## Surface energy and density of states near the Fermi level of films with (100) faces

Values of surface energy and density of states near the Fermi level for 8 films with (100) faces. They were calculated in VASP 6.6.1 with PBEsol.

| crystal | crystal structure | film | surface energy (J/m²) | DOS within 0.2 eV of the Fermi level (states/eV per atom) |
|---|---|---|---|---|
| AlGa(100) | Cmmm | 6.1 Å | 0.829 | 0.47 |
| LaCoSi(100) | P4/nmm | 8.0 Å | 1.298 | 0.57 |
| ZnAl4Ni(100) | I422 | 12.1 Å | 1.315 | 0.44 |
| CaNi2Si2(100) | I4/mmm | 5.9 Å | 1.560 | 0.53 |
| WSiGe(100) | C2/m | 12.4 Å | 2.189 | 0.46 |
| HfSi2(100) | Cmcm | 5.5 Å | 2.240 | 0.70 |
| Fe3Co(100) | Pmma | 5.9 Å | 2.789 | 0.90 |
| Hf4TiC5(100) | C2/m | 4.6 Å | 4.447 | 0.81 |

For surface energy, the top value is 4.447 J/m², for Hf4TiC5(100). The bottom value is 0.829 J/m², for AlGa(100). A higher surface energy mostly goes with a higher density of states near the Fermi level in this table. WSiGe(100) goes against this: its surface energy is higher than that of LaCoSi(100) (2.189 J/m² against 1.298 J/m²), yet its density of states near the Fermi level is lower (0.46 states/eV per atom against 0.57 states/eV per atom).